# Calculated lattice parameter a, formation energy and lattice parameter b of crystals of space group Pmm2 that contain sulfur

The table below gives lattice parameter a, formation energy and lattice parameter b for 10 crystals of space group Pmm2 that contain sulfur, calculated with rev-vdW-DF2 using Quantum ESPRESSO 7.5. The mean atomic mass is included for reference. It follows from the formula and involves no calculation of the crystal.

```json
[
  {"crystal": "Nb2WMoS8", "mean atomic mass (u)": 60.2, "a (Å)": 3.25, "formation energy (eV/atom)": -1.096, "b (Å)": 12.00},
  {"crystal": "Ti2ReWS8", "mean atomic mass (u)": 60.2, "a (Å)": 3.20, "formation energy (eV/atom)": -1.067, "b (Å)": 12.15},
  {"crystal": "Nb2ReMoS8", "mean atomic mass (u)": 60.4, "a (Å)": 3.27, "formation energy (eV/atom)": -0.986, "b (Å)": 11.98},
  {"crystal": "WMo3S8", "mean atomic mass (u)": 60.7, "a (Å)": 3.17, "formation energy (eV/atom)": -1.022, "b (Å)": 12.36},
  {"crystal": "V2ReWS8", "mean atomic mass (u)": 60.7, "a (Å)": 3.14, "formation energy (eV/atom)": -0.975, "b (Å)": 12.10},
  {"crystal": "ReMo3S8", "mean atomic mass (u)": 60.9, "a (Å)": 3.15, "formation energy (eV/atom)": -0.892, "b (Å)": 12.34},
  {"crystal": "Nb2ReWS8", "mean atomic mass (u)": 67.7, "a (Å)": 3.22, "formation energy (eV/atom)": -1.062, "b (Å)": 12.24},
  {"crystal": "NbW2MoS8", "mean atomic mass (u)": 67.8, "a (Å)": 3.21, "formation energy (eV/atom)": -1.040, "b (Å)": 12.22},
  {"crystal": "ReWMo2S8", "mean atomic mass (u)": 68.2, "a (Å)": 3.16, "formation energy (eV/atom)": -0.873, "b (Å)": 12.35},
  {"crystal": "ReW2MoS8", "mean atomic mass (u)": 75.5, "a (Å)": 3.16, "formation energy (eV/atom)": -0.854, "b (Å)": 12.39}
]
```

Nb2ReMoS8 has the largest lattice parameter a in the table, at 3.27 Å. The smallest lattice parameter a belongs to V2ReWS8, at 3.14 Å. Across the table, a larger lattice parameter a tends to go with a lower formation energy. Nb2ReMoS8 and Ti2ReWS8 go against this tendency. Nb2ReMoS8 has the larger lattice parameter a of the two (3.27 Å against 3.20 Å), yet its formation energy (−0.986 eV/atom) is higher than that of Ti2ReWS8 (−1.067 eV/atom). Compare ReW2MoS8 with V2ReWS8 as well: ReW2MoS8 has the larger lattice parameter a of the two, 3.16 Å against 3.14 Å, and still its formation energy, −0.854 eV/atom, is higher than the −0.975 eV/atom found for V2ReWS8. The 4 crystals that contain niobium have a mean lattice parameter a of 3.24 Å. The others have a mean of 3.16 Å. Not every crystal here is known to be makeable. These calculations cannot show that, and some of the entries exist only on paper.